The Debye temperature, longitudinal speed of sound and minimum optical phonon frequency of crystals of space group P-6m2

The following table summarises the Debye temperature, longitudinal speed of sound and minimum optical phonon frequency obtained so far for 8 crystals of space group P-6m2. Every value comes from a calculation with PET-MAD-S 1.6, run in UPET 0.3.1.

| crystal | elastic Debye temperature (K) | longitudinal speed of sound (km/s) | min. optical phonon at Γ (cm⁻¹) |
|---|---|---|---|
| AlW6SiC4 | 417 | 5.5 | 43 |
| K4PCl | 198 | 3.5 | 50 |
| Ti4InSnC2 | 506 | 6.2 | 64 |
| HfMo2N3 | 594 | 6.9 | 80 |
| BaAs | 193 | 3.5 | 82 |
| NbMo2N3 | 689 | 7.8 | 90 |
| Zr3HfN4 | 630 | 7.2 | 102 |
| Zr2HfNbN4 | 634 | 7.2 | 106 |

The minimum optical phonon frequency ranges from 43 cm⁻¹ for AlW6SiC4 up to 106 cm⁻¹ for Zr2HfNbN4. There is a general tendency for the minimum optical phonon frequency to be higher where the longitudinal speed of sound is higher, even if not every crystal follows it. This tendency does not hold everywhere. Ti4InSnC2 has a higher longitudinal speed of sound than BaAs (6.2 km/s against 3.5 km/s), yet its minimum optical phonon frequency of 64 cm⁻¹ is lower than the 82 cm⁻¹ of BaAs. If we group together the 4 crystals that contain nitrogen, their mean minimum optical phonon frequency comes to 94 cm⁻¹, while the other crystals average 60 cm⁻¹.